# Films that contain titanium: surface energy and mean nearest-neighbour distance

The table lists the surface energy and mean nearest-neighbour distance of 12 films that contain titanium, calculated with PBEsol in the unnamed code.

| crystal | crystal structure | film | surface energy (J/m²) | mean nearest-neighbour distance (Å) |
|---|---|---|---|---|
| TiSe(10-10) | NiAs type | 5.8 Å | 0.83 | 2.530 |
| TiSb2(101) | I4/mcm | 6.5 Å | 1.09 | 2.759 |
| TiPdSi2(010) | Pmc2_1 | 4.8 Å | 1.44 | 2.411 |
| TiWO4(100) | I-4m2 | 5.8 Å | 1.48 | 1.860 |
| TiO(10-11) | P-62m | 7.1 Å | 1.79 | 1.956 |
| Hf2TiC3(010) | Cmmm | 13.5 Å | 1.93 | 2.207 |
| TiW(001) | P2_1/m | 15.4 Å | 2.53 | 2.631 |
| Ti6NO2(11-20) | P-31m | 5.1 Å | 2.77 | 1.994 |
| Ti4MoN5(100) | C2/m | 12.9 Å | 2.94 | 2.014 |
| TiCrC2(11-20) | R-3m | 5.9 Å | 3.11 | 1.946 |
| TiTaCN(11-20) | R3m | 6.1 Å | 3.29 | 2.047 |
| TiW7(010) | Cmmm | 8.9 Å | 3.38 | 2.677 |

No consistent trend connects the surface energy with the mean nearest-neighbour distance in this table.